Here we look at 10 films with (11-20) faces. Their work function and maximum atomic spin moment were calculated with PBEsol, using VASP, and are collected in the table.

| crystal | crystal structure | film | work function (eV) | max. spin moment of an atom (μB) |
|---|---|---|---|---|
| FePd(11-20) | R-3m | 6.7 Å | 4.49 | 3.0 |
| ZnCo(11-20) | WC type | 5.1 Å | 4.37 | 1.6 |
| FeNi(11-20) | WC type | 4.9 Å | 4.38 | 2.9 |
| MgNiO2(11-20) | R-3m | 8.9 Å | 4.00 | 1.5 |
| NiCu(11-20) | – | 7 Å, Cu at the surface | 4.54 | 0.5 |
| Co2NiPd(11-20) | R-3m | 5.1 Å | 4.67 | 1.9 |
| Fe2TeSe(11-20) | P-6m2 | 5.8 Å | 4.68 | 1.7 |
| Na2MnN2(11-20) | P-3m1 | 8.9 Å | 2.05 | 2.6 |
| Al2Co(11-20) | CdI2 type | 5.5 Å | 4.28 | 1.0 |
| CeYAsN(11-20) | – | 8 Å, Y at the surface | 3.06 | 0.5 |

For this set, the work function and the maximum atomic spin moment appear to be unrelated. FePd(11-20) and NiCu(11-20) have nearly the same work function (4.49 eV and 4.54 eV), but clearly different maximum atomic spin moments (3.0 μB and 0.5 μB).